### Change in volume per atom and distance to the site's neighbours of point defects in crystals that contain copper

For each of 13 point defects in crystals that contain copper, the table shows the change in volume per atom and distance to the site's neighbours. These figures were computed with r2SCAN, using VASP 6.6.1.

| crystal | crystal structure | defect | change in volume (%) | mean distance to neighbours (Å) |
|---|---|---|---|---|
| Cu4O3 | I4_1/amd | 16.7% N | −1.0 | 1.874 |
| Ba2YCu3O7 | Pmmm | 16.7% In | 4.0 | 2.083 |
| CuBS2 | I-42d | Si-doped, cell of 32 atoms | 2.6 | 2.148 |
| CuBr | zinc blende | S-doped, cell of 32 atoms | −1.4 | 2.162 |
| AlCuO2 | P6_3/mmc | 12.5% Pb | 8.2 | 2.197 |
| Cu2ZnSnS4 | I-4 | Ta-doped, cell of 32 atoms | −0.6 | 2.349 |
| AlCuSeS | R3m | 14.3% Pt | 0.5 | 2.410 |
| CaCuP | P6_3/mmc | 12.5% Cd | 3.1 | 2.473 |
| Cu2ZnSnSe4 | I-42m | As-doped, cell of 40 atoms | 3.0 | 2.628 |
| Li2CuP | P6_3/mmc | Mg-doped, cell of 32 atoms | 0.6 | 2.694 |
| Ta2Cu3Ag | P3m1 | 12.5% W | −0.8 | 2.817 |
| Al4Cu | I4/mmm | Ga-doped, cell of 25 atoms | 0.3 | 2.836 |
| Al4CuIr | I422 | Zn-doped, cell of 24 atoms | 0.0 | 2.954 |

At one end of the distance to the site's neighbours column stands Zn-doped Al4CuIr with 2.954 Å. At the other end stands Cu4O3 with 16.7% N with 1.874 Å. Sorted by change in volume per atom, the crystals show no orderly pattern in their distances to the site's neighbours. Crystals that contain oxygen, 3 in all, average 2.051 Å in distance to the site's neighbours, against 2.547 Å for the rest.